Calculated lattice parameter a, band gap and density for crystals of space group P3_221

We use GPAW with PBE to calculate the lattice parameter a, band gap and density of 8 crystals of space group P3_221. The table shows the results. The column for mean atomic mass needs no calculation, since the formula alone determines it. With PBE, calculated band gaps usually fall below the measured ones.

| crystal | a (Å) | band gap (eV) | density (g/cm³) | mean atomic mass (u) |
|---|---|---|---|---|
| HgTe | 4.6935 | 0.5 | 8.2 | 164 |
| HgSe | 4.4880 | 0.9 | 8.0 | 140 |
| Te | 4.4956 | 0.2 | 6.1 | 128 |
| CdTe | 4.6059 | 0.0 | 6.2 | 120 |
| CdSe | 4.2770 | 0.0 | 6.1 | 96 |
| TiO2 | 5.7557 | 3.4 | 2.2 | 27 |
| AlPO4 | 5.0577 | 5.5 | 2.5 | 20 |
| SiO2 | 5.0227 | 5.7 | 2.5 | 20 |

As a rule, the table shows a larger lattice parameter a for crystals whose band gap is larger. The trend breaks for HgSe and CdTe. Although the band gap of HgSe is larger (0.9 eV, compared with 0.0 eV for CdTe), the lattice parameter a of HgSe is smaller (4.4880 Å, compared with 4.6059 Å). If we split the table, the 3 crystals that contain oxygen reach a mean band gap of 4.9 eV, and the rest reach 0.3 eV.